**Volume per atom and Young's modulus of crystals that contain nitrogen**

Here are the volume per atom and Young's modulus for 16 crystals that contain nitrogen. All values were calculated with r2SCAN, using the unnamed code.

| crystal | structure | volume per atom (Å³) | Young's modulus (GPa) |
|---|---|---|---|
| Ta2VN3 | P-6m2 | 10.09 | 612.77 |
| TaNbN2 | P-6m2 | 10.62 | 593.12 |
| Ta2VN3 | P-62m | 10.80 | 478.76 |
| Sc5GaN6 | P-3m1 | 11.04 | 346.12 |
| ScN | rock salt | 11.38 | 400.36 |
| Sc4InN5 | Immm | 11.63 | 355.13 |
| WN | wurtzite | 11.68 | 190.97 |
| Si2PbN4 | I-42d | 11.73 | 229.62 |
| MgGeN2 | P3m1 | 11.93 | 200.29 |
| Mg2SiSnN4 | I-4 | 12.18 | 214.06 |
| NbMoN | P3m1 | 12.95 | 227.62 |
| NbN | wurtzite | 13.13 | 147.18 |
| GaInN2 | P-4m2 | 13.37 | 200.35 |
| Ti3SiN2 | Amm2 | 13.64 | 95.68 |
| Sc2AlIn3N6 | Cm | 14.23 | 152.62 |
| In4P3N | P-43m | 22.87 | 93.33 |

There is a general tendency for the volume per atom to fall as the Young's modulus rises, though not in every case. Compare NbMoN and WN: the Young's modulus is higher for NbMoN (227.62 GPa, against 190.97 GPa), but the volume per atom is larger (12.95 Å³, against 11.68 Å³).